For each of 10 crystals of space group I-4m2 that contain sulfur, the table gives mean nearest-neighbour distance, shear modulus and elastic constant C33. The values come from calculations with Stillinger-Weber, carried out in LAMMPS 22 Jul 2025.

```
crystal     mean nearest-neighbour distance (Å)  shear modulus (GPa)  C33 (GPa)
Hg5TeS4                                    2.57                   20      83.12
Hg3Se2S                                    2.59                   20      76.80
Hg7Se2S5                                   2.55                   22      85.24
Hg5SeS4                                    2.55                   23      87.39
Zn2Cd3TeS4                                 2.46                   28      91.21
Zn5Se2S3                                   2.38                   28     109.01
Zn3TeS2                                    2.42                   29     100.40
CdHg2S3                                    2.53                   29      97.46
ZnCd2S3                                    2.44                   35     106.13
Cd7Se2S5                                   2.54                   38     101.45
```

Across the table, the mean nearest-neighbour distance ranges from 2.38 Å for Zn5Se2S3 to 2.59 Å for Hg3Se2S. A larger mean nearest-neighbour distance mostly goes with a lower elastic constant C33 in this set. An exception is Cd7Se2S5: its mean nearest-neighbour distance is larger than that of Zn2Cd3TeS4 (2.54 Å against 2.46 Å), but its elastic constant C33 is higher (101.45 GPa against 91.21 GPa).